This table gives calculated gap between filled and empty levels and defect formation energy for 6 point defects in crystals that contain silicon. The method is PBEsol, and the program is the unnamed code.

| crystal | crystal structure | defect | gap between filled and empty levels (eV) | defect formation energy (eV) |
|---|---|---|---|---|
| Si9GeSn2 | P31m | Cu interstitial, cell of 37 atoms | 0.00 | 0.983 |
| Si2Ge | P-3m1 | Ge vacancy, −1.2% biaxial strain in the (0001) plane, cell of 53 atoms | 0.00 | 1.996 |
| Si3Ge | P3m1 | Si vacancy (site 6 of 12), cell of 47 atoms | 0.00 | 3.252 |
| Si4GeSnC4 | I-4 | Si vacancy, cell of 39 atoms | 0.49 | 3.557 |
| Si3GeO8 | P1 | O vacancy (site 2 of 8), cell of 23 atoms | 4.12 | 4.198 |
| SiGeO4 | C2 | Si vacancy, cell of 35 atoms | 0.46 | 14.495 |

There is a tendency for the gap between filled and empty levels to be larger in crystals whose defect formation energy is higher. The tendency does not hold for the Si vacancy in SiGeO4 and the Si vacancy in Si4GeSnC4. The defect formation energy of the Si vacancy in SiGeO4 is higher (14.495 eV against 3.557 eV), but its gap between filled and empty levels is smaller (0.46 eV against 0.49 eV). The defect formation energy ranges from 0.983 eV for the Cu interstitial in Si9GeSn2 to 14.495 eV for the Si vacancy in SiGeO4. Each defect is neutral. Atoms removed or added are exchanged with the pure elements, and the energies refer to this exchange.